We calculate Fermi velocity, maximum zone-centre phonon frequency without LO shift, density and minimum optical phonon frequency for 6 crystals that contain nickel with PBEsol, running Quantum ESPRESSO, and list the results below.

```
crystal               mean Fermi velocity (×10⁵ m/s)  max. phonon at Γ, no LO shift (cm⁻¹)  density (g/cm³)  min. optical phonon at Γ (cm⁻¹)
Ta2Ni (antifluorite)                            3.18                                 207.9            13.74                            160.2
InNi2Ag (Heusler)                               5.46                                 218.5            10.11                            154.6
Al2Ni (antifluorite)                            8.97                                 317.2             4.19                            278.9
NiB (NiAs type)                                 3.93                                1002.5             6.93                            208.6
ScZn2Ni (Heusler)                               5.11                                 289.7             6.93                            149.1
AlNi2W (Heusler)                                3.92                                 310.9            10.90                            154.5
```

We see a general tendency for a higher Fermi velocity to go with a lower density. Not every pair follows the pattern. For InNi2Ag and NiB, the Fermi velocities are 5.46 ×10⁵ m/s and 3.93 ×10⁵ m/s, so InNi2Ag has the higher Fermi velocity, yet the densities are 10.11 g/cm³ and 6.93 g/cm³, and the density of InNi2Ag is the higher one.